## Results for crystals that contain rubidium: minimum direct gap, effective electron mass and elastic constant C12

Runs with PBE in VASP 6.6.1 give the minimum direct gap, effective electron mass and elastic constant C12 of 20 crystals that contain rubidium shown below. The formula alone fixes the mean atomic mass, so no calculation enters that column.

| crystal | minimum direct gap (eV) | electron mass (mₑ) | C12 (GPa) | mean atomic mass (u) |
|---|---|---|---|---|
| RbAg3O2 (P-3m1) | 1.40 | 1.6 | 16 | 73.51 |
| CsRbGeF6 (F-43m) | 5.97 | 0.7 | 11 | 45.00 |
| Rb2SiF6 (Fm-3m) | 6.98 | 0.5 | 13 | 34.78 |
| CsRbI2 (R-3m) | 3.81 | 0.4 | 5 | 118.04 |
| RbCdF3 (cubic perovskite) | 4.37 | 0.4 | 31 | 50.97 |
| Rb2TaNbO6 (Fm-3m) | 1.70 | 0.4 | 81 | 54.08 |
| RbScZnN2 (P-4m2) | 1.86 | 0.3 | 58 | 44.76 |
| Rb3BrCl2 (P-3m1) | 4.55 | 0.4 | 9 | 67.87 |
| RbCdCl3 (cubic perovskite) | 2.30 | 0.2 | 18 | 60.85 |
| CsRb3H2Br2 (I4/mmm) | 3.00 | 0.6 | 5 | 68.89 |
| RbKIBr (P4/mmm) | 3.98 | 0.4 | 11 | 82.84 |
| Rb2Mg2BiSb (P4mm) | 0.71 | 0.1 | 7 | 91.71 |
| Rb2PtC2 (P-3m1) | 1.08 | 0.3 | 16 | 78.01 |
| RbKGeF6 (P3m1) | 5.78 | 0.7 | 16 | 34.58 |
| RbMgF3 (cubic perovskite) | 7.13 | 0.5 | 42 | 33.35 |
| Rb4SeS4 (P-43m) | 1.47 | 1.8 | 7 | 61.01 |
| Rb2PtBr6 (Fm-3m) | 1.28 | 0.6 | 7 | 93.94 |
| CsRbClF (P4mm) | 4.82 | 0.5 | 12 | 68.21 |
| RbScCdN2 (P-4m2) | 1.32 | 0.3 | 56 | 54.17 |
| RbScPBr (R3m) | 2.13 | 1.4 | 25 | 60.33 |

The 3 crystals that contain scandium have a mean elastic constant C12 of 46 GPa, the rest 18 GPa. Sorting by elastic constant C12 roughly reverses the order by mean atomic mass: the higher the elastic constant C12, the lower the mean atomic mass, on the whole. Exceptions exist, among them RbScCdN2 and RbKGeF6. The elastic constant C12 of RbScCdN2 is higher (56 GPa versus 16 GPa), while its mean atomic mass is higher (54.17 u versus 34.58 u).